## Status of the work function and density of states near the Fermi level calculations for films that contain molybdenum

In this round I calculated work function and density of states near the Fermi level for 12 films that contain molybdenum using SIESTA with WC, and I list the values here. The starting point was a set of structures relaxed earlier with PBEsol.

| crystal | crystal structure | film | work function (eV) | DOS within 0.2 eV of the Fermi level (states/eV per atom) |
|---|---|---|---|---|
| Mo2N(10-11) | R-3m | 7.4 Å | 3.716 | 0.65 |
| WMoC(11-20) | P3m1 | 4.6 Å | 3.919 | 0.87 |
| AlMoB(001) | Cmcm | 6.2 Å | 4.207 | 0.68 |
| TiMo(110) | CsCl type | 11.1 Å | 4.225 | 1.35 |
| Mo2AsP(100) | Pmn2_1 | 9.8 Å | 4.252 | 0.63 |
| MnMo(010) | Cmmm | 4.2 Å | 4.263 | 1.41 |
| Ti2TaMo3(010) | Cmmm | 4.6 Å | 4.316 | 1.41 |
| Fe7Mo2(001) | – | 13 Å, Mo at the surface | 4.354 | 0.96 |
| TaW2Mo(001) | C2/c | 4.5 Å | 4.422 | 1.18 |
| TaMo3N4(10-10) | P-3m1 | 9.9 Å | 4.487 | 0.49 |
| WMoSi4(110) | Cmme | 5.9 Å | 4.793 | 0.45 |
| Co3Mo(0001) | P6_3/mmc | 8.1 Å | 4.874 | 1.09 |

Although TiMo(110) (4.225 eV) and Mo2AsP(100) (4.252 eV) are nearly equal in work function, they differ clearly in density of states near the Fermi level, with 1.35 states/eV per atom and 0.63 states/eV per atom respectively. Knowing the work function of a crystal here tells me little about its density of states near the Fermi level.